This entry collects effective electron mass and minimum direct gap of 11 crystals that contain selenium, each obtained with TASK in GPAW. All crystal structures are those relaxed with r2SCAN before the present runs.

```
crystal	structure	electron mass (mₑ)	minimum direct gap (eV)
AlAuSe2	I-42d	0.1	1.3
Cd4TeSe2S	Cm	0.2	1.8
MgAg2SnSe4	I-42m	0.2	1.1
AgBSe2	I-42d	0.2	2.8
Ge4Sn3Te6Se	Cm	0.3	0.6
MgCdSeS	Pmm2	0.3	3.3
K2Se	antifluorite	0.4	4.8
Sc2GeTe2Se2	I-4m2	0.5	1.3
Zr3HfSe8	P-43m	0.6	1.4
CaCo2Se4	spinel	0.6	1.3
ScAgSe2	I-42d	1.3	2.7
```

The table gives no sign of a systematic relation between effective electron mass and minimum direct gap. The effective electron masses span 0.1 mₑ (AlAuSe2) to 1.3 mₑ (ScAgSe2).